## Results for crystals that contain tin: maximum zone-centre phonon frequency without LO shift, volume per atom, Debye temperature and elastic constant C11

Here we report calculated maximum zone-centre phonon frequency without LO shift, volume per atom, Debye temperature and elastic constant C11 for 11 crystals that contain tin. All values come from PBEsol calculations run in Quantum ESPRESSO 7.5. The calculations do not establish that every crystal in this set can be made. Some exist only on paper.

| crystal | structure | max. phonon at Γ, no LO shift (cm⁻¹) | volume per atom (Å³) | elastic Debye temperature (K) | C11 (GPa) |
|---|---|---|---|---|---|
| BaSrSn | half-Heusler | 98.2 | 44.594 | 156.1 | 46.41 |
| Cd3SnTe4 | P4/mmm | 128.7 | 27.908 | 201.8 | 82.36 |
| BaGaSnH | P3m1 | 1170.5 | 23.253 | 270.8 | 109.36 |
| PtSn2 | fluorite | 144.4 | 22.303 | 190.4 | 150.19 |
| ZnAg2SnS4 | I-42m | 332.0 | 22.172 | 232.3 | 77.97 |
| Si5Sn | P3m1 | 482.5 | 22.144 | 443.3 | 140.88 |
| Si7Sn | P-4m2 | 486.5 | 21.556 | 498.0 | 164.16 |
| HfSnSe | P4/nmm | 225.8 | 21.049 | 285.7 | 172.67 |
| HfSnC2 | P-4m2 | 668.8 | 15.910 | 320.3 | 251.64 |
| Ba2SnPbO6 | Fm-3m | 702.8 | 14.872 | 431.6 | 253.51 |
| Cu3Sn | Cu3Au type | 206.3 | 13.856 | 309.7 | 179.19 |

Looking at the elastic constant C11, the largest value belongs to Ba2SnPbO6 (253.51 GPa) and the smallest to BaSrSn (46.41 GPa). As a rule, though not a strict one, the volume per atom decreases as the elastic constant C11 increases. BaGaSnH and ZnAg2SnS4 run against this pattern. BaGaSnH has the higher elastic constant C11 (109.36 GPa vs. 77.97 GPa), and still its volume per atom, 23.253 Å³, is larger than the 22.172 Å³ found for ZnAg2SnS4.